Point defects in crystals that contain magnesium and their maximum atomic spin moment, distance to the site's neighbours and maximum gap near the Fermi level

The table lists the maximum atomic spin moment, distance to the site's neighbours and maximum gap near the Fermi level of 8 point defects in crystals that contain magnesium, calculated with PBE+D3(BJ) in VASP.

```
crystal,crystal structure,defect,max. spin moment of an atom (μB),mean distance to neighbours (Å),max. gap near the Fermi level (eV)
MgCdCl4,C2/m,"Sb-doped, cell of 36 atoms",0.4,2.8327,2.48
MgCl2,CdI2 type,"Ga-doped, cell of 27 atoms",0.4,2.5922,2.57
MgI2,CdI2 type,"Se-doped, cell of 27 atoms",0.4,2.6374,3.07
MgZnCl4,C2/m,16.7% Ga,0.4,2.5905,2.45
MgCdI2Br2,Pmm2,"Te-doped, cell of 24 atoms",0.4,2.7632,1.51
MgBr2,CdI2 type,"Se-doped, −0.5% biaxial strain in the (0001) plane, cell of 27 atoms",0.5,2.6072,3.42
MgAl2SiO6,P-3m1,"Au-doped, cell of 40 atoms",0.5,2.2161,1.10
MgZnO2,Pmma,"Mn-doped, cell of 32 atoms",4.3,2.1013,0.76
```

Crystals with a larger distance to the site's neighbours tend to have a smaller maximum atomic spin moment. The tendency does not hold for Se-doped MgBr2 and MgZnCl4 with 16.7% Ga. Although Se-doped MgBr2 has a larger distance to the site's neighbours, 2.6072 Å compared with 2.5905 Å, its maximum atomic spin moment of 0.5 μB is larger than the 0.4 μB of MgZnCl4 with 16.7% Ga. Across the table, the distance to the site's neighbours spans from 2.1013 Å for Mn-doped MgZnO2 up to 2.8327 Å for Sb-doped MgCdCl4.